Calculated electron affinity, band gap and ionisation energy for films that contain germanium

This record gives calculated electron affinity, band gap and ionisation energy for 16 films that contain germanium. The calculations were run in GPAW with HSE06@PBE. The crystal structures had been relaxed with PBEsol beforehand.

```json
[
  {"crystal": "GeC(10-10)", "crystal structure": "wurtzite", "film": "11.2 Å, H-capped", "electron affinity (eV)": 1.4, "band gap (eV)": 3.51, "ionisation energy (eV)": 4.9},
  {"crystal": "Na3AlGeSe(010)", "crystal structure": "Ima2", "film": "13.8 Å", "electron affinity (eV)": 1.9, "band gap (eV)": 0.96, "ionisation energy (eV)": 2.9},
  {"crystal": "Li2GeO3(100)", "crystal structure": "Cmc2_1", "film": "9.6 Å", "electron affinity (eV)": 2.0, "band gap (eV)": 5.57, "ionisation energy (eV)": 7.6},
  {"crystal": "Si2Ge(010)", "crystal structure": "Imma", "film": "5.8 Å, H-capped", "electron affinity (eV)": 2.9, "band gap (eV)": 2.01, "ionisation energy (eV)": 4.9},
  {"crystal": "Li2ZnGeO4(010)", "crystal structure": "C2/m", "film": "7.3 Å", "electron affinity (eV)": 3.2, "band gap (eV)": 4.03, "ionisation energy (eV)": 7.2},
  {"crystal": "GeSnTe2(010)", "crystal structure": "Cm", "film": "4.3 Å", "electron affinity (eV)": 3.6, "band gap (eV)": 1.00, "ionisation energy (eV)": 4.6},
  {"crystal": "Ge5Te4S(010)", "crystal structure": "Cm", "film": "8.2 Å", "electron affinity (eV)": 3.8, "band gap (eV)": 1.04, "ionisation energy (eV)": 4.8},
  {"crystal": "Ge3TeSeS(010)", "crystal structure": "Cm", "film": "5.9 Å", "electron affinity (eV)": 4.0, "band gap (eV)": 0.91, "ionisation energy (eV)": 5.0},
  {"crystal": "Ge4SnTe3Se2(010)", "crystal structure": "Cm", "film": "6.2 Å", "electron affinity (eV)": 4.1, "band gap (eV)": 0.81, "ionisation energy (eV)": 4.9},
  {"crystal": "CdGeP2(110)", "crystal structure": "I-42d", "film": "10.1 Å", "electron affinity (eV)": 4.2, "band gap (eV)": 1.56, "ionisation energy (eV)": 5.8},
  {"crystal": "GeS2(110)", "crystal structure": "I-42d", "film": "11.8 Å", "electron affinity (eV)": 4.2, "band gap (eV)": 3.16, "ionisation energy (eV)": 7.4},
  {"crystal": "GeSe2(110)", "crystal structure": "I-42d", "film": "8.2 Å", "electron affinity (eV)": 4.3, "band gap (eV)": 2.37, "ionisation energy (eV)": 6.7},
  {"crystal": "Si3GeC2(100)", "crystal structure": "C2", "film": "9.9 Å", "electron affinity (eV)": 4.5, "band gap (eV)": 1.07, "ionisation energy (eV)": 5.5},
  {"crystal": "SiGeO4(100)", "crystal structure": "Cmmm", "film": "9.1 Å", "electron affinity (eV)": 4.7, "band gap (eV)": 4.52, "ionisation energy (eV)": 9.2},
  {"crystal": "ZnGeO3(11-20)", "crystal structure": "R-3", "film": "5.0 Å", "electron affinity (eV)": 4.7, "band gap (eV)": 3.76, "ionisation energy (eV)": 8.5},
  {"crystal": "GeO2(100)", "crystal structure": "P4_2/mnm", "film": "8.8 Å", "electron affinity (eV)": 6.0, "band gap (eV)": 3.87, "ionisation energy (eV)": 9.9}
]
```

Crystals with a larger band gap generally had a higher ionisation energy as well. The trend did not hold for GeC(10-10) compared with CdGeP2(110). Although GeC(10-10) had the larger band gap (3.51 eV versus 1.56 eV), its ionisation energy (4.9 eV) was lower than that of CdGeP2(110) (5.8 eV). The band gap ranged from 0.81 eV for Ge4SnTe3Se2(010) to 5.57 eV for Li2GeO3(100). The mean band gap was 4.35 eV among the 5 crystals that contain oxygen and 1.67 eV among the rest.